### Minimum direct gaps of crystals that contain yttrium

Computed with BLYP (VASP): minimum direct gaps for 9 crystals that contain yttrium. All structures had been relaxed with PBEsol before these runs. Mean atomic mass comes straight from the formula, not from the calculations.

| crystal | structure | mean atomic mass (u) | minimum direct gap (eV) |
|---|---|---|---|
| KYPdO3 | Imm2 | 47.07 | 1.0 |
| YAlN2 | R-3m | 35.98 | 2.3 |
| YZnGaO4 | R3m | 41.14 | 2.7 |
| LuYZr2O7 | Imma | 50.76 | 2.7 |
| YNbO4 | P2/c | 40.97 | 3.7 |
| YTaPb2F12 | C222 | 57.01 | 4.4 |
| Sr2YTaF12 | C222 | 42.07 | 4.6 |
| Ba2YTaF12 | C222 | 48.28 | 4.8 |
| Y3AlO6 | R3 | 38.97 | 4.9 |

Sorting by the mean atomic mass does not sort the minimum direct gap in any clear way. At 4.9 eV, the minimum direct gap of Y3AlO6 is the largest here. The minimum direct gap of KYPdO3, 1.0 eV, is the smallest. Averaged over the 3 crystals that contain tantalum, the minimum direct gap is 4.6 eV, against 2.9 eV for the rest.